## Fermi velocity and density of states near the Fermi level of crystals that contain nickel

Below are 17 crystals that contain nickel. The Fermi velocity and density of states near the Fermi level shown for them are revPBE results from FLEUR MaX-R8.1. Before these calculations, the crystal structures had been relaxed. The method for that was PBE. The mean atomic mass is the exception among the columns. It follows from the formula alone.

```
crystal      structure  mean Fermi velocity (×10⁵ m/s)  DOS within 0.2 eV of the Fermi level (states/eV per atom)  mean atomic mass (u)
NiPdSi    half-Heusler                           6.563                                                        0.6                  64.4
NiIrSi    half-Heusler                           3.366                                                        0.9                  93.0
InCo2Ni         I4/mmm                           2.234                                                        1.3                  72.8
GaNiCuAg         F-43m                           7.762                                                        0.4                  75.0
MnCo2Ni         I4/mmm                           2.074                                                        1.4                  57.9
NiPt2         fluorite                           2.195                                                        1.2                 149.6
MnCoNi2          F-43m                           1.543                                                        1.4                  57.8
NiPtSi    half-Heusler                           6.437                                                        0.6                  94.0
ZnNiCu2         P4/mmm                           6.228                                                        0.3                  62.8
Ti2Ni     antifluorite                           1.840                                                        1.8                  51.5
Co2NiIr           Pmmm                           2.423                                                        1.5                  92.2
GaNiCuPt         F-43m                           5.311                                                        0.5                  96.8
FeCoNi2          F-43m                           2.235                                                        1.1                  58.0
CoNiCu2           Cmmm                           2.406                                                        1.2                  61.2
NiPdPt2           Pmmm                           2.714                                                        1.5                 138.8
MgNi2Sn        Heusler                           6.331                                                        0.5                  65.1
GaNiCuPd         F-43m                           5.525                                                        0.5                  74.6
```

In the table, GaNiCuAg has the highest Fermi velocity. That value is 7.762 ×10⁵ m/s. At the other end sits MnCoNi2, with 1.543 ×10⁵ m/s. The density of states near the Fermi level and the Fermi velocity tend to go opposite ways. A higher density of states near the Fermi level usually comes with a lower Fermi velocity. There can be exceptions. Not every pair follows this. For NiPdPt2, the density of states near the Fermi level is 1.5 states/eV per atom, above the 1.2 states/eV per atom of NiPt2. But the Fermi velocity of NiPdPt2 is 2.714 ×10⁵ m/s, which is higher than the 2.195 ×10⁵ m/s of NiPt2. 6 of the crystals contain cobalt. Their average Fermi velocity comes to 2.152 ×10⁵ m/s. The other crystals average 4.934 ×10⁵ m/s. Calculations like these do not tell us whether all of these crystals can be made. Some of them exist only on paper.